Here we collect calculated values of the band gap, mean nearest-neighbour distance and minimum optical phonon frequency for 10 crystals that contain oxygen. Every value comes from PBEsol calculations run in the unnamed code.

| crystal | band gap (eV) | mean nearest-neighbour distance (Å) | min. optical phonon at Γ (cm⁻¹) |
|---|---|---|---|
| ZrHfCO (P3m1) | 0.000 | 2.267 | 158 |
| Ga2O3 (R3m) | 1.939 | 1.945 | 126 |
| CsNbO3 (P4mm) | 1.629 | 2.105 | 88 |
| LiNbO2 (P6_3/mmc) | 1.664 | 2.110 | 70 |
| LaSbO4 (Pbcn) | 3.103 | 2.047 | 46 |
| SrNiTeO (Cmcm) | 0.000 | 2.222 | 22 |
| BaCaSn2O6 (Amm2) | 1.161 | 2.143 | -90 |
| K2GaBO4 (F-43m) | 3.379 | 1.929 | -215 |
| NbSbO4 (Cmmm) | 0.422 | 2.027 | -218 |
| NbRu2PbO6 (P4/mmm) | 0.000 | 2.073 | -311 |

- As a general trend, a crystal with a larger mean nearest-neighbour distance tends to have a smaller band gap.
- Compare LiNbO2 with NbSbO4. The mean nearest-neighbour distance is 2.110 Å for LiNbO2 and 2.027 Å for NbSbO4, so LiNbO2 has the larger mean nearest-neighbour distance, but its band gap is larger: 1.664 eV against 0.422 eV.
- Of the crystals listed, ZrHfCO has the largest mean nearest-neighbour distance (2.267 Å) and K2GaBO4 the smallest (1.929 Å).

Imaginary frequencies are written as negative numbers in this table. Such a frequency indicates that the structure, as set up here, is not stable.